### Net spin moment per atom, density of states near the Fermi level and degree of spin polarisation near the Fermi level of crystals that contain copper

Listed below are 8 crystals that contain copper together with their net spin moment per atom, density of states near the Fermi level and degree of spin polarisation near the Fermi level. All values were obtained from WC calculations performed in GPAW. Before the present calculations, each structure was relaxed with PBE.

```
crystal            net moment per atom (μB)  DOS within 0.2 eV of the Fermi level (states/eV per atom)  degree of spin polarisation (%)
Co2Cu4PdPt (P4mm)                     0.482                                                       0.75                             49.8
TiFeCoCu (P4mm)                       0.684                                                       0.74                             45.1
CoCu (P3m1)                           0.789                                                       0.71                             51.9
FeCu3 (P4/mmm)                        0.659                                                       0.63                             47.0
Cd3CoCu3Ag (P4mm)                     0.167                                                       0.56                             39.0
MnCu3 (P4/mmm)                        0.897                                                       0.55                             45.0
FeCuP (P-62m)                         0.620                                                       0.53                              5.9
Al2TlCuO4 (P-6m2)                     0.020                                                       0.17                             39.2
```

In general, a higher density of states near the Fermi level is accompanied by a higher degree of spin polarisation near the Fermi level, with some exceptions. The tendency does not hold for Co2Cu4PdPt and CoCu. Although the density of states near the Fermi level of Co2Cu4PdPt is higher (0.75 states/eV per atom compared with 0.71 states/eV per atom), its degree of spin polarisation near the Fermi level, 49.8 %, is lower than that of CoCu, 51.9 %. Values of the density of states near the Fermi level lie between 0.17 states/eV per atom, for Al2TlCuO4, and 0.75 states/eV per atom, for Co2Cu4PdPt. For the 4 crystals that contain cobalt, the density of states near the Fermi level averages 0.69 states/eV per atom. The other crystals average 0.47 states/eV per atom.

Not every crystal listed here has necessarily been made, and calculations of this kind cannot establish whether it can be. Some are known only on paper.